A table of single layers and their electron affinity, ionisation energy and band gap

Below you will find 9 single layers, each with its electron affinity, ionisation energy and band gap. These numbers were calculated, not measured: the method is AM05, and the program is SIESTA. Keep in mind that the structures were first relaxed with PBEsol, and only then were the values calculated with another method.

```
crystal	electron affinity (eV)	ionisation energy (eV)	band gap (eV)
In2Te5	3.718	4.855	1.1
In2Se5	4.089	5.364	1.3
BiSbTe3	4.191	5.004	0.8
YSbS3	4.203	6.019	1.8
ScSbS3	4.239	5.927	1.7
InSbS3	4.499	5.928	1.4
GaSbS3	4.612	5.794	1.2
ScSbSe3	4.961	5.546	0.6
BiSbS3	5.002	6.113	1.1
```

The ionisation energy runs from 4.855 eV for In2Te5 up to 6.113 eV for BiSbS3. As a general tendency, the electron affinity is larger where the ionisation energy is higher. The trend is not followed by YSbS3 and ScSbSe3. The ionisation energy of YSbS3 is higher (6.019 eV, against 5.546 eV for ScSbSe3), while the electron affinity of YSbS3, at 4.203 eV, is smaller than the 4.961 eV of ScSbSe3. The crystals that contain sulfur, 5 in all, have a mean ionisation energy of 5.956 eV, while the other crystals have a mean of 5.192 eV.